## Effective electron masses in crystals of space group I4mm that contain oxygen, calculated values

Calculated data: effective electron masses of 14 crystals of space group I4mm that contain oxygen. Method: PBEsol. Program: CP2K. Geometries were not relaxed here. They were taken from a relaxation with r2SCAN. Mean atomic mass does not depend on the calculations. The formula fixes it.

| crystal | electron mass (mₑ) | mean atomic mass (u) |
|---|---|---|
| LaMgAlO4 | 0.326 | 36.31 |
| Ca3HfTiO7 | 0.647 | 38.22 |
| LaYMgO4 | 0.487 | 45.16 |
| LaMgInO4 | 0.254 | 48.86 |
| Sr3HfTiO7 | 0.644 | 50.10 |
| Sr3HfGeO7 | 0.499 | 52.16 |
| Sr3ZrHfO7 | 0.503 | 53.71 |
| Sr3HfSnO7 | 0.415 | 56.00 |
| LaLuMgO4 | 0.496 | 57.45 |
| Ba4Zr2HfTiO12 | 0.586 | 57.51 |
| Ba3HfTiO7 | 0.678 | 62.53 |
| HfWO5 | 0.450 | 63.19 |
| HfTiPb3O7 | 0.757 | 80.00 |
| BaSrCa2Sb2O | 0.121 | 80.66 |

No clear trend connects mean atomic mass with effective electron mass for these crystals. Mean effective electron mass: 0.662 mₑ for the 5 crystals that contain titanium, 0.395 mₑ for the rest.